Each row gives density and volume per atom for one of 17 crystals that contain iridium. The numbers were calculated with PBE, using ABINIT 10.8.3.

| crystal | density (g/cm³) | volume per atom (Å³) |
|---|---|---|
| IrO2 (rutile) | 11.453 | 10.8 |
| Co3Ir (Pmm2) | 12.824 | 11.9 |
| CuIr (P4/mmm) | 15.828 | 13.4 |
| Al3RhIr2 (P4/mmm) | 11.542 | 13.6 |
| AlIr (CsCl type) | 13.273 | 13.7 |
| IrRu3 (Pmm2) | 14.745 | 13.9 |
| NiIrSi (half-Heusler) | 10.832 | 14.3 |
| TiZnIr2 (Heusler) | 14.376 | 14.4 |
| IrSi (Pnma) | 12.718 | 14.4 |
| PdIr3 (Cu3Au type) | 19.362 | 14.6 |
| PdIr (P4/mmm) | 16.779 | 14.8 |
| IrRu (CsCl type) | 16.433 | 14.8 |
| Pd3Ir (Cu3Au type) | 14.170 | 15.0 |
| Pt3IrSi4 (Pm) | 12.228 | 15.1 |
| NbPtIrW (Pmm2) | 17.488 | 15.8 |
| Ag2AuIr (Pmm2) | 14.878 | 16.9 |
| IrSe2 (rutile) | 9.139 | 21.2 |

The largest volume per atom in the table belongs to IrSe2, at 21.2 Å³. The smallest belongs to IrO2, at 10.8 Å³. The volume per atom does not follow the density in any obvious way. To get density, divide the mean atomic mass by the volume per atom. The mass is in u and the volume in Å³. Multiplying by 1.6605 turns this into g/cm³.